**Calculated substitution energy and density of states near the Fermi level of point defects in crystals that contain selenium**

Using VASP 6.6.1, we computed the substitution energy and density of states near the Fermi level of 13 point defects in crystals that contain selenium at the r2SCAN+D3(BJ) level. The results are listed in the table.

```
crystal,crystal structure,defect,substitution energy (eV),DOS within 0.4 eV of the Fermi level (states/eV per atom)
PtSe2,CdI2 type,"Ga-doped, cell of 27 atoms",-0.074,0.199
TiSe2,CdI2 type,"Au-doped, cell of 27 atoms",4.891,0.355
Ta2Sn3Se10,C2/m,"Bi-doped, cell of 30 atoms",0.691,0.248
Pt4Se5S3,P3m1,"P-doped, cell of 36 atoms",0.255,0.142
Hf2TeSe2S,P3m1,"Sb-doped, cell of 24 atoms",1.488,0.171
In3Se4,R-3m,"S-doped, cell of 28 atoms",-0.162,0.169
TaSe2,R3m,"S-doped, cell of 24 atoms",-0.621,0.489
Hf2TeSeS2,P3m1,"I-doped, cell of 24 atoms",-0.182,0.292
GaIn2SeS3,P3m1,"Cd-doped, cell of 28 atoms",-0.923,0.318
AuSe,C2/m,"P-doped, cell of 24 atoms",0.830,0.199
Pt3Se4S2,P3m1,"Sb-doped, cell of 36 atoms",0.304,0.172
ZrHfTeSe3,P3m1,"Sb-doped, cell of 24 atoms",1.597,0.187
Hf4TeSe7,P3m1,"I-doped, cell of 36 atoms",0.597,0.232
```

The density of states near the Fermi level does not follow the substitution energy in any clear way across the table. Values of the substitution energy span the interval between -0.923 eV, found for Cd-doped GaIn2SeS3, and 4.891 eV, found for Au-doped TiSe2. Each defect is neutral, and its energy is stated for atoms exchanged with the pure elements.